Calculated Young's modulus, volume per atom and transverse speed of sound of crystals that contain copper

This entry collects calculated values of the Young's modulus, volume per atom and transverse speed of sound for 10 crystals that contain copper. All calculations were carried out in UPET at the PET-OMat-S level.

```json
[
  {"crystal": "CoCu", "structure": "NiAs type", "Young's modulus (GPa)": 179.99, "volume per atom (Å³)": 11.32, "transverse speed of sound (km/s)": 2.8},
  {"crystal": "Al2Co5Cu", "structure": "P3m1", "Young's modulus (GPa)": 201.53, "volume per atom (Å³)": 11.76, "transverse speed of sound (km/s)": 3.3},
  {"crystal": "NiCuRu2", "structure": "R3m", "Young's modulus (GPa)": 258.64, "volume per atom (Å³)": 12.81, "transverse speed of sound (km/s)": 3.1},
  {"crystal": "Al3NiCuRh", "structure": "P4mm", "Young's modulus (GPa)": 182.26, "volume per atom (Å³)": 12.96, "transverse speed of sound (km/s)": 3.3},
  {"crystal": "Al6CuPt3Rh2", "structure": "Cmmm", "Young's modulus (GPa)": 151.46, "volume per atom (Å³)": 14.11, "transverse speed of sound (km/s)": 2.4},
  {"crystal": "Ni2Cu3AgSn2", "structure": "Pmm2", "Young's modulus (GPa)": 85.42, "volume per atom (Å³)": 14.68, "transverse speed of sound (km/s)": 1.8},
  {"crystal": "NiCuRh4S8", "structure": "F-43m", "Young's modulus (GPa)": 80.76, "volume per atom (Å³)": 16.76, "transverse speed of sound (km/s)": 2.3},
  {"crystal": "InCuAu2", "structure": "P4/mmm", "Young's modulus (GPa)": 54.78, "volume per atom (Å³)": 17.48, "transverse speed of sound (km/s)": 1.2},
  {"crystal": "CuGeAsSe", "structure": "R3m", "Young's modulus (GPa)": 70.48, "volume per atom (Å³)": 22.61, "transverse speed of sound (km/s)": 2.3},
  {"crystal": "CaCu2GeSe4", "structure": "I-42m", "Young's modulus (GPa)": 38.21, "volume per atom (Å³)": 24.61, "transverse speed of sound (km/s)": 1.7}
]
```

Separating the 3 crystals that contain aluminium from the others gives mean transverse speed of sound values of 3.0 km/s and 2.2 km/s respectively. A tendency can be seen for the transverse speed of sound to be higher in those crystals whose Young's modulus is higher. An exception is NiCuRu2 compared with Al3NiCuRh: its Young's modulus is higher, 258.64 GPa against 182.26 GPa, yet its transverse speed of sound, 3.1 km/s, is lower than the 3.3 km/s of Al3NiCuRh. These results do not indicate whether every crystal listed can be prepared. Some of them have not been made and exist only in calculations.